### Crystals that contain nitrogen: mean nearest-neighbour distance, Fermi velocity and density of states near the Fermi level

Calculations with r2SCAN+SOC in the unnamed plane-wave code were carried out for 7 crystals that contain nitrogen. The table gives the resulting mean nearest-neighbour distance, Fermi velocity and density of states near the Fermi level.

| crystal | mean nearest-neighbour distance (Å) | mean Fermi velocity (×10⁵ m/s) | DOS within 0.2 eV of the Fermi level (states/eV per atom) |
|---|---|---|---|
| ZrHfN2 (R-3m) | 2.26 | 8.491 | 0.31 |
| HfWN2 (P3m1) | 2.00 | 2.053 | 0.21 |
| TaNbCN (R3m) | 2.19 | 8.075 | 0.27 |
| Hf2TiN (Cmmm) | 2.18 | 3.139 | 0.58 |
| AlWN2 (P3m1) | 1.89 | 2.371 | 0.64 |
| WN (zinc blende) | 2.01 | 4.226 | 0.93 |
| WN (WC type) | 2.19 | 6.733 | 0.52 |

Crystals with a higher Fermi velocity tend to have a larger mean nearest-neighbour distance as well. Comparing AlWN2 with HfWN2 gives a counterexample. The Fermi velocity is higher for AlWN2 (2.371 ×10⁵ m/s against 2.053 ×10⁵ m/s), while the mean nearest-neighbour distance is smaller (1.89 Å against 2.00 Å). The mean nearest-neighbour distance ranges from 1.89 Å for AlWN2 to 2.26 Å for ZrHfN2.